# Results for crystals that contain tantalum: mean nearest-neighbour distance and minimum direct gap

This page gives calculated mean nearest-neighbour distance and minimum direct gap for 9 crystals that contain tantalum. The calculations were done in VASP 6.6.1 at the PBEsol level.

| crystal | mean nearest-neighbour distance (Å) | minimum direct gap (eV) |
|---|---|---|
| TaGaPb2N4 (P4mm) | 2.0562 | 0.782 |
| TaInGe2O6 (P4/mmm) | 2.1132 | 1.594 |
| Sr2TaInO6 (C2/m) | 2.1020 | 3.972 |
| SrTaNO2 (I4/mcm) | 2.1383 | 0.778 |
| Lu3TaO7 (C222_1) | 2.0743 | 3.368 |
| Ta2AgBiO7 (P4/mmm) | 2.0967 | 1.936 |
| LiTaO3 (Fd-3m) | 2.0941 | 3.093 |
| Sr2TaInO6 (P2_1/c) | 2.1076 | 4.251 |
| RbLiTa2O6 (R32) | 2.1093 | 2.300 |

Of all crystals in the table, Sr2TaInO6 (P2_1/c) has the largest minimum direct gap (4.251 eV) and SrTaNO2 the smallest minimum direct gap (0.778 eV). In this table the mean nearest-neighbour distance and the minimum direct gap do not seem to be related in any clear way. Crystals that contain indium (3 of them) have a mean minimum direct gap of 3.272 eV, compared with 2.043 eV for the others. For Sr2TaInO6 (P2_1/c) and RbLiTa2O6 the mean nearest-neighbour distance is nearly the same (2.1076 Å vs. 2.1093 Å), but the minimum direct gap differs noticeably (4.251 eV vs. 2.300 eV).

Whether all of these crystals can be made is not something these calculations show, and a few of them exist only on paper.